Using the unnamed code at the r2SCAN+D3(BJ)-ATM level, the minimum direct gap and refractive index were obtained for 7 crystals that contain sulfur. They are listed below. The crystal structures had previously been relaxed with r2SCAN. The mean atomic mass needs no calculation beyond the formula itself. Bear in mind that some of these crystals exist only on paper, and calculations like these cannot tell whether all of them can be made.

| crystal | structure | minimum direct gap (eV) | long-wavelength refractive index | mean atomic mass (u) |
|---|---|---|---|---|
| BaCdSO | Cmcm | 2.2 | 2.230 | 74 |
| BaZnSO | Cmcm | 3.0 | 2.180 | 63 |
| BeAg2GeS4 | I-4 | 2.0 | 2.540 | 53 |
| ScCuS2 | I-42d | 1.5 | 2.748 | 43 |
| CuAg2C3S3N3 | Cm | 2.7 | 1.934 | 38 |
| Sc2S3 | C2/m | 1.7 | 2.675 | 37 |
| CuCSN | P6_3mc | 2.7 | 2.142 | 30 |

On the whole, the refractive index is lower where the minimum direct gap is larger. The tendency does not hold for BaZnSO and CuAg2C3S3N3. Although BaZnSO has the larger minimum direct gap of the two (3.0 eV, 2.7 eV), its refractive index of 2.180 is higher than the 1.934 of CuAg2C3S3N3. The extremes of minimum direct gap are BaZnSO with 3.0 eV and ScCuS2 with 1.5 eV.